**Crystals of space group P2/m that contain carbon: formation energy, lattice parameter a and lattice parameter b**

For 8 crystals of space group P2/m that contain carbon, the formation energy, lattice parameter a and lattice parameter b were calculated with LDA using SIESTA 5.4.2. The results are collected in the following table.

| crystal | formation energy (eV/atom) | a (Å) | b (Å) |
|---|---|---|---|
| NbCrC | -0.301 | 4.591 | 2.9617 |
| NbVC | -0.521 | 4.705 | 3.0169 |
| TaNbC | -0.606 | 4.900 | 3.0844 |
| ZrNbC | -0.590 | 5.183 | 3.2254 |
| TaVC2 | -0.617 | 5.239 | 3.0206 |
| TiTaC2 | -0.921 | 5.316 | 3.0762 |
| HfTaC2 | -0.941 | 5.494 | 3.1703 |
| ZrTaC2 | -0.883 | 5.543 | 3.1934 |

In most cases, a crystal with a larger lattice parameter a has a lower formation energy. ZrNbC and TaNbC run against this tendency. ZrNbC has the larger lattice parameter a of the two (5.183 Å against 4.900 Å), yet its formation energy is higher (-0.590 eV/atom against -0.606 eV/atom).